## The density, volume per atom and band gap of crystals that contain potassium as calculated

The table below lists 8 crystals that contain potassium together with their density, volume per atom and band gap, all of which were calculated with SCAN in VASP.

| crystal | structure | density (g/cm³) | volume per atom (Å³) | band gap (eV) |
|---|---|---|---|---|
| KNa3Te2O6 | P-3 | 3.96 | 16.0 | 3.8 |
| K2ZnO2 | Immm | 3.35 | 17.4 | 0.8 |
| K2Te | antifluorite | 2.51 | 45.4 | 2.5 |
| KScSiO4 | P6_3 | 2.52 | 16.6 | 4.7 |
| K2PdCl4 | P4/mmm | 2.70 | 28.7 | 1.8 |
| KLaTa2O6 | Fm-3m | 8.17 | 12.9 | 0.0 |
| KAgI2 | P-3m1 | 4.74 | 35.1 | 2.8 |
| CsK | CsCl type | 1.48 | 96.7 | 0.0 |

Of all the crystals in the table, KLaTa2O6 has the highest density, at 8.17 g/cm³, whereas CsK has the lowest density, at 1.48 g/cm³. On the whole, the volume per atom and the density move in opposite directions: where the volume per atom is larger, the density is mostly lower, with some exceptions. KAgI2 and KScSiO4 run against this tendency. KAgI2 has the larger volume per atom (35.1 Å³ against 16.6 Å³), while its density of 4.74 g/cm³ is higher than the 2.52 g/cm³ of KScSiO4. Comparing KAgI2 with KScSiO4, we find that KAgI2 is denser even though its volume per atom is larger. Its atoms are simply heavier on average, at 100 u against 25 u, and since density is the mean atomic mass over the volume per atom, this difference in mass outweighs the difference in volume.